Table 1 lists the Fermi velocity and density of states near the Fermi level of 7 crystals with the fcc structure. I calculated all values with PBE in FLEUR. The crystal structures were relaxed beforehand with PBEsol.

| crystal | mean Fermi velocity (×10⁵ m/s) | DOS within 0.2 eV of the Fermi level (states/eV per atom) |
|---|---|---|
| Cd | 15.0 | 0.3 |
| Zn | 13.8 | 0.3 |
| Rb | 7.2 | 0.9 |
| Ru | 7.0 | 1.0 |
| Ta | 5.7 | 1.2 |
| Cs | 5.5 | 1.2 |
| Mn | 4.1 | 1.4 |

On the whole, the Fermi velocity falls as the density of states near the Fermi level rises: where the density of states near the Fermi level is higher, the Fermi velocity is mostly lower.